We look at 7 point defects in crystals that contain antimony in this table. The columns hold the defect formation energy and maximum atomic spin moment. Every value was calculated with GPAW using r2SCAN.

| crystal | crystal structure | defect | defect formation energy (eV) | max. spin moment of an atom (μB) |
|---|---|---|---|---|
| MnPtSb | half-Heusler | Pt vacancy, cell of 23 atoms | 1.99 | 4.1 |
| CoSb3 | Im-3 | Co-on-Sb antisite, cell of 32 atoms | 2.76 | 2.0 |
| RuSb2 | Pnnm | Ru-on-Sb antisite, cell of 24 atoms | 4.31 | 0.9 |
| TiCoSb | half-Heusler | Ti vacancy, cell of 23 atoms | 3.70 | 0.9 |
| Al2GaSb2As | Imm2 | Sb vacancy, cell of 29 atoms | 3.58 | 0.2 |
| SbTeCl | – | Sb vacancy, sheet, cell of 35 atoms | 1.71 | 0.2 |
| Ga2In3Sb2As3 | R3m | In vacancy (next to 1 As and 3 Sb), cell of 29 atoms | 2.08 | 0.1 |

Start with the extremes. The Ru-on-Sb antisite in RuSb2 has the highest defect formation energy in the table, at 4.31 eV. The Sb vacancy in SbTeCl has the lowest, at 1.71 eV. Now compare maximum atomic spin moment and defect formation energy. In this table there is no clear relation between them. We treat neutral defects only. Their energies assume the atoms come from, or go to, the pure elements.